In this example, GPAW 26.7.0 and PBE were used to calculate the band gaps for 12 crystals that contain chlorine, and the results are collected in the table below. For the geometry, the structures were taken as relaxed earlier with PBEsol. Only the mean atomic mass is not calculated here. It is simply derived from the formula of each crystal.

| crystal | structure | band gap (eV) | mean atomic mass (u) |
|---|---|---|---|
| NaLiCl2 | R-3m | 5.661 | 25.2 |
| Cs5Br2Cl3 | Immm | 4.560 | 93.1 |
| ZnTl3Cl5 | I4/mcm | 3.124 | 95.1 |
| CsNaPb2Cl6 | P4/mmm | 1.929 | 78.3 |
| Au2BrCl | I4_1md | 1.898 | 127.3 |
| Cs2ScAgCl6 | P4/mmm | 1.804 | 63.1 |
| Cs2Pb2I3Cl3 | P-4m2 | 1.500 | 116.7 |
| Cs2LiSbCl6 | P4/mmm | 0.502 | 60.7 |
| CuCl | zinc blende | 0.377 | 49.5 |
| Hf2Si2PCl | P4mm | 0.000 | 79.9 |
| Au4BrCl3 | P4/mmm | 0.000 | 121.8 |
| In2SbCl | R-3m | 0.000 | 96.7 |

Next, look at mean atomic mass against band gap. Here the values do not follow any clear pattern. Two crystals, ZnTl3Cl5 and In2SbCl, have nearly equal mean atomic mass (95.1 u, 96.7 u). Their band gap, on the other hand, is clearly different: 3.124 eV compared with 0.000 eV.

Calculations of this kind do not tell us whether all of these crystals can be made, and some of them exist only on paper.